Below are PBEsol values of formation energy, maximum zone-centre phonon frequency without LO shift and minimum optical phonon frequency for 10 crystals of space group Pmm2, obtained with VASP.

| crystal | formation energy (eV/atom) | max. phonon at Γ, no LO shift (cm⁻¹) | min. optical phonon at Γ (cm⁻¹) |
|---|---|---|---|
| TaGaCd2As4 | 0.0336 | 257 | 28.24 |
| In3BAs2P2 | −0.0020 | 583 | 48.94 |
| AlSbAsP | −0.0662 | 317 | 85.95 |
| BaPbPI | −0.6525 | 257 | −35.11 |
| SrHgAsBr | −0.9204 | 216 | 42.24 |
| Mg3HgSe2S2 | −1.0192 | 356 | 30.21 |
| YAgTeS | −1.0738 | 325 | 65.60 |
| YSc2InN4 | −1.4295 | 591 | 103.16 |
| Na2TaNbO6 | −2.6506 | 879 | −71.91 |
| Ba2ScNbO6 | −3.1841 | 734 | −140.83 |

The maximum zone-centre phonon frequency without LO shift ranges from 216 cm⁻¹ for SrHgAsBr to 879 cm⁻¹ for Na2TaNbO6. Maximum zone-centre phonon frequency without LO shift and formation energy tend to move in opposite directions across the table. The trend does not hold for In3BAs2P2 and SrHgAsBr: with a higher maximum zone-centre phonon frequency without LO shift (583 cm⁻¹ against 216 cm⁻¹), In3BAs2P2 has a higher formation energy (−0.0020 eV/atom against −0.9204 eV/atom). Imaginary phonon frequencies appear in the table with a negative sign. Their presence indicates that this form of the structure is not stable.